The values of density and lattice parameter a in the table come from PBEsol calculations in GPAW on 14 crystals of space group Imma that contain sulfur. The mean atomic mass does not come from the calculations but follows from the formula.

```
crystal,mean atomic mass (u),density (g/cm³),a (Å)
SnSeS,76.58,5.2,7.3869
ZrSeS,67.42,4.7,7.3183
CaTi2S4,37.72,3.0,7.2005
LiTaGaS4,55.12,4.8,6.9237
TiSnS4,49.14,3.9,6.8549
MoS3,48.03,4.3,6.7908
AlGaS3,38.58,3.6,6.5429
PdWS4,69.75,6.0,6.5185
PdMoS4,55.10,4.8,6.4448
PdReS4,70.14,6.1,6.2435
Pb4Se3S,137.22,8.2,6.0468
Sn4Se3S,92.98,6.1,5.8564
Ge4Se3S,69.94,5.6,5.5070
ZrHfSi2S2,65.00,6.6,4.9533
```

The lattice parameter a ranges from 4.9533 Å for ZrHfSi2S2 to 7.3869 Å for SnSeS. Where the lattice parameter a is larger, the density is usually lower.

One exception involves SnSeS and AlGaS3. The lattice parameter a of SnSeS is larger (7.3869 Å against 6.5429 Å), but its density is higher (5.2 g/cm³ against 3.6 g/cm³). In Ge4Se3S 5.5070 Å, Sn4Se3S 5.8564 Å, Pb4Se3S 6.0468 Å, each step down the group raises the lattice parameter a. AlGaS3 and PdWS4 have nearly the same lattice parameter a (6.5429 Å and 6.5185 Å) but clearly different values of the density (3.6 g/cm³ and 6.0 g/cm³).